For 12 crystals of space group Amm2, the bulk modulus, Young's modulus and Poisson's ratio were calculated with VASP 6.6.1 at the PBE level. The results are given in the table.

| crystal | bulk modulus (GPa) | Young's modulus (GPa) | Poisson's ratio |
|---|---|---|---|
| TaNbN2 | 330.7 | 561.18 | 0.22 |
| Pd5PtSi3 | 182.8 | 145.02 | 0.37 |
| TiCrH | 165.6 | 180.84 | 0.32 |
| Mg2ZnCdO4 | 104.8 | 80.83 | 0.37 |
| Al4SbP3 | 70.9 | 102.65 | 0.26 |
| Ga4SbP3 | 64.2 | 103.26 | 0.23 |
| In4SbP3 | 51.2 | 67.79 | 0.28 |
| Mg3ZnTeS3 | 51.2 | 51.81 | 0.33 |
| Cu4SeS | 44.9 | 48.65 | 0.32 |
| Na4Au2SbAs | 27.4 | 35.07 | 0.29 |
| Ba2InBi | 25.0 | 34.08 | 0.27 |
| K4Ag2SbAs | 18.4 | 23.44 | 0.29 |

The extremes of the Young's modulus are given by TaNbN2 with 561.18 GPa at the upper end and by K4Ag2SbAs with 23.44 GPa at the lower end. A tendency is observed for the Young's modulus to be higher where the bulk modulus is higher. Not every pair fits. For Mg2ZnCdO4 the bulk modulus is 104.8 GPa and the Young's modulus is 80.83 GPa. For Ga4SbP3 they are 64.2 GPa and 103.26 GPa. The Young's modulus of Mg2ZnCdO4 is lower, although its bulk modulus is higher. The series Al4SbP3 102.65 GPa, Ga4SbP3 103.26 GPa, In4SbP3 67.79 GPa, where one element is successively replaced by the one below it in the same group, shows no steady trend in the Young's modulus.

Such calculations leave open whether all of these crystals can be produced, and some of them exist only on paper.